### Crystals that contain sulfur: volume per atom, density and maximum atomic spin moment

Below you will find 6 crystals that contain sulfur. Their volume per atom, density and maximum atomic spin moment were computed with PBEsol in GPAW.

| crystal | volume per atom (Å³) | density (g/cm³) | max. spin moment of an atom (μB) |
|---|---|---|---|
| K2MnS2 (Ibam) | 26.219 | 2.5 | 4.1 |
| MnGa2S4 (I-4) | 21.221 | 3.6 | 4.0 |
| ScFeS3 (cubic perovskite) | 17.308 | 3.8 | 2.1 |
| Cr2S3 (R-3) | 15.726 | 4.2 | 2.4 |
| CrRhS2O2 (Cmmm) | 13.096 | 5.3 | 2.1 |
| CrAgSeS (R3m) | 18.853 | 6.0 | 2.7 |

On the whole, a larger volume per atom goes with a lower density in this table. Expect some exceptions. An example that breaks the pattern: CrAgSeS (volume per atom 18.853 Å³, density 6.0 g/cm³) and Cr2S3 (volume per atom 15.726 Å³, density 4.2 g/cm³). Although the volume per atom of CrAgSeS is larger, its density is higher. CrAgSeS is denser than Cr2S3 even though it has the larger volume per atom. The reason is that its atoms are heavier on average (67.7 u against 40.0 u), and density is mean atomic mass divided by volume per atom.